For 13 crystals of space group Cmmm, we calculated the volume per atom and band gap with r2SCAN, using the unnamed code, and the results are collected in the table below. The mean atomic mass in the table is not a calculated result, but follows directly from the chemical formula.

```json
[
  {"crystal": "Ba", "mean atomic mass (u)": 137, "volume per atom (Å³)": 81.35, "band gap (eV)": 0.0},
  {"crystal": "TiAl2", "mean atomic mass (u)": 34, "volume per atom (Å³)": 15.70, "band gap (eV)": 0.0},
  {"crystal": "BaCa3F8", "mean atomic mass (u)": 34, "volume per atom (Å³)": 14.94, "band gap (eV)": 7.2},
  {"crystal": "TiSi", "mean atomic mass (u)": 38, "volume per atom (Å³)": 14.38, "band gap (eV)": 0.0},
  {"crystal": "TiSi3", "mean atomic mass (u)": 33, "volume per atom (Å³)": 14.08, "band gap (eV)": 0.0},
  {"crystal": "Ca3CdF8", "mean atomic mass (u)": 32, "volume per atom (Å³)": 13.32, "band gap (eV)": 6.0},
  {"crystal": "CaCd3F8", "mean atomic mass (u)": 44, "volume per atom (Å³)": 13.13, "band gap (eV)": 4.3},
  {"crystal": "V2O5", "mean atomic mass (u)": 26, "volume per atom (Å³)": 11.30, "band gap (eV)": 0.1},
  {"crystal": "Ti3SnO8", "mean atomic mass (u)": 33, "volume per atom (Å³)": 10.83, "band gap (eV)": 2.2},
  {"crystal": "SnSiO4", "mean atomic mass (u)": 35, "volume per atom (Å³)": 9.85, "band gap (eV)": 3.0},
  {"crystal": "Si3SnO8", "mean atomic mass (u)": 28, "volume per atom (Å³)": 8.80, "band gap (eV)": 4.3},
  {"crystal": "TiSi3O8", "mean atomic mass (u)": 22, "volume per atom (Å³)": 8.43, "band gap (eV)": 2.2},
  {"crystal": "C", "mean atomic mass (u)": 12, "volume per atom (Å³)": 5.76, "band gap (eV)": 3.7}
]
```

- The mean atomic mass and the volume per atom largely move together, so a higher mean atomic mass mostly comes with a larger volume per atom.
- An exception is SnSiO4: its mean atomic mass is higher than that of Ca3CdF8 (35 u against 32 u), yet its volume per atom is smaller (9.85 Å³ against 13.32 Å³).
- The same kind of exception also appears for CaCd3F8 and TiAl2, where the higher mean atomic mass belongs to CaCd3F8 (44 u against 34 u) and yet the volume per atom of CaCd3F8 is smaller, at 13.13 Å³ compared with 15.70 Å³ for TiAl2.